Computed values of distance to the site's neighbours and change in volume per atom for point defects in crystals that contain silver

For 17 point defects in crystals that contain silver, the distance to the site's neighbours and change in volume per atom were calculated with PBE, using VASP 6.6.1. The results are given in the table below.

```
crystal     crystal structure                                           defect  mean distance to neighbours (Å)  change in volume (%)
Mg2CuAgSb2                R3m                       Zn-doped, cell of 24 atoms                            2.838                   1.9
NaAgN2O4                   Cm                                          12.5% C                            1.243                   1.7
AgIO4                   I-42m  12.5% Te, −1% biaxial strain in the (001) plane                            1.859                   1.3
Na3Ag2Cl5                R-3m                       Br-doped, cell of 30 atoms                            2.939                   1.2
AgSnSe2                  R-3m                                         14.3% Pb                            3.022                   0.8
AgBiAsI                   R3m                                            25% S                            3.050                   0.7
Li2AgSb                  Cmcm                       Bi-doped, cell of 32 atoms                            3.009                   0.6
AgIrRu2                  Pmmm                                         12.5% Pd                            2.795                   0.4
AgOsS3                    R3c                       Ir-doped, cell of 30 atoms                            2.425                   0.2
GaAgO2               P6_3/mmc                                          6.25% N                            2.005                   0.0
NaScAg2As2              P-62m                       Hf-doped, cell of 36 atoms                            3.212                  -0.1
Ag2PbO2                  C2/c                                         12.5% Zn                            1.882                  -0.4
LiAg                     R-3m                       Cu-doped, cell of 32 atoms                            2.801                  -0.9
InAgAu3                  P3m1                       Zn-doped, cell of 30 atoms                            3.037                  -1.0
CrAgSe2                   R3m                        S-doped, cell of 28 atoms                            2.550                  -1.2
TaCo2Ag                P4/mmm                                            25% V                            2.647                  -1.8
Ag5Pb2O6                P-31m                                         16.7% Al                            1.983                  -4.6
```

The distance to the site's neighbours is largest for Hf-doped NaScAg2As2, at 3.212 Å, and smallest for NaAgN2O4 with 12.5% C, at 1.243 Å. The change in volume per atom and the distance to the site's neighbours show no clear relation in this table.